# A table of elastic constant C33 and density for crystals of space group P-6

UPET calculations at the PET-OMat-S level supplied the elastic constant C33 and density of the 15 crystals of space group P-6 collected here. Mean atomic masses are fixed by the formula alone and are not outputs of the calculations.

| crystal | C33 (GPa) | mean atomic mass (u) | density (g/cm³) |
|---|---|---|---|
| Si3Ge3P8 | 96.5 | 39.3 | 2.84 |
| Ba2FeTe3 | 20.5 | 118.9 | 3.93 |
| CaMgGeSe3 | 94.7 | 62.3 | 3.94 |
| CaCdGeSe3 | 85.8 | 77.0 | 4.64 |
| CaHgGeSe3 | 33.5 | 91.7 | 4.70 |
| V3In3N8 | 216.1 | 43.5 | 4.76 |
| ZrCrN2 | 391.3 | 42.8 | 6.50 |
| Mn3Co3AsP2 | 264.0 | 53.2 | 7.45 |
| ZrMoN2 | 513.1 | 53.8 | 7.55 |
| Co6SiGe2 | 257.2 | 58.5 | 8.45 |
| CdW6SnSe6 | 244.9 | 129.1 | 9.86 |
| CdW6PbSe6 | 239.9 | 135.5 | 10.13 |
| Hf3Co3Si2Ge | 276.7 | 93.5 | 10.55 |
| ZrWN2 | 562.2 | 75.8 | 10.58 |
| TaRuCN | 438.3 | 77.0 | 11.33 |

In most rows, density and elastic constant C33 move together: a higher density usually comes with a higher elastic constant C33. CdW6PbSe6 and ZrCrN2 do not fit the pattern. The density of CdW6PbSe6, 10.13 g/cm³, is higher than that of ZrCrN2, 6.50 g/cm³, but its elastic constant C33 is lower: 239.9 GPa versus 391.3 GPa. A mean elastic constant C33 of 488.9 GPa for the 3 crystals that contain zirconium stands against 189.0 GPa for all the others.